Unnamed-code calculations with PBE provided the Debye temperature, elastic constant C11, longitudinal speed of sound and bulk modulus of the 13 crystals of two elements in the table.

| crystal | structure | elastic Debye temperature (K) | C11 (GPa) | longitudinal speed of sound (km/s) | bulk modulus (GPa) |
|---|---|---|---|---|---|
| MgPb | R-3m | 154.8 | 56.49 | 2.8 | 37.30 |
| GeO2 | P4_12_12 | 330.5 | 46.41 | 3.8 | 19.72 |
| LaMg | CsCl type | 231.1 | 46.44 | 3.8 | 34.24 |
| ScPt | CsCl type | 248.8 | 177.56 | 4.2 | 138.18 |
| GeO2 | P3_221 | 342.6 | 58.66 | 4.2 | 37.77 |
| ScSb | rock salt | 285.9 | 151.56 | 4.6 | 66.27 |
| Ca3Mg2 | P4/mbm | 239.6 | 33.40 | 4.6 | 22.63 |
| Ge3P4 | P6_3/m | 266.4 | 69.73 | 4.7 | 48.79 |
| Nb3Bi | Pm-3n | 311.0 | 281.61 | 4.8 | 158.05 |
| HfBe5 | P6/mmm | 675.3 | 266.25 | 6.9 | 130.87 |
| WO3 | P6/mmm | 564.6 | 373.55 | 7.2 | 177.26 |
| NbC | NiAs type | 619.2 | 536.66 | 7.8 | 296.05 |
| MoO3 | P6/mmm | 678.2 | 338.58 | 8.7 | 161.20 |

Crystals with a higher elastic constant C11 generally have a higher bulk modulus as well. GeO2 (P4_12_12) departs from this tendency: its elastic constant C11 is higher than that of Ca3Mg2 (46.41 GPa against 33.40 GPa), yet its bulk modulus is lower (19.72 GPa against 22.63 GPa).